# Results on density of states near the Fermi level, surface energy, mean nearest-neighbour distance and net spin moment per atom for films with (11-20) faces

Listed here are 6 films with (11-20) faces with their density of states near the Fermi level, surface energy, mean nearest-neighbour distance and net spin moment per atom, each obtained from a PBE calculation in Quantum ESPRESSO.

| crystal | crystal structure | film | DOS within 0.2 eV of the Fermi level (states/eV per atom) | surface energy (J/m²) | mean nearest-neighbour distance (Å) | net moment per atom (μB) |
|---|---|---|---|---|---|---|
| MnCoGe(11-20) | P6_3/mmc | 4.1 Å | 0.8 | 1.506 | 2.48 | 1.5 |
| CoNiPd(11-20) | P3m1 | 3.9 Å | 1.4 | 1.851 | 2.41 | 1.1 |
| CoRh(11-20) | R-3m | 4.0 Å | 1.6 | 2.235 | 2.44 | 1.4 |
| CoPd(11-20) | R-3m | 9.4 Å | 1.3 | 1.676 | 2.52 | 1.1 |
| CdNiSe2(11-20) | R3m | 6.1 Å | 0.8 | 0.274 | 2.38 | 0.2 |
| MnCu(11-20) | R-3m | 9.0 Å | 0.8 | 1.568 | 2.56 | 1.8 |

Ranked by mean nearest-neighbour distance, MnCu(11-20) stands at the top with 2.56 Å and CdNiSe2(11-20) at the bottom with 2.38 Å. Looking across the table, mean nearest-neighbour distance and net spin moment per atom tend to rise together, although the trend is not strict. For CoPd(11-20) and CoRh(11-20), things go the other way: CoPd(11-20) leads in mean nearest-neighbour distance with 2.52 Å against 2.44 Å, but its net spin moment per atom is smaller, at 1.1 μB compared with 1.4 μB.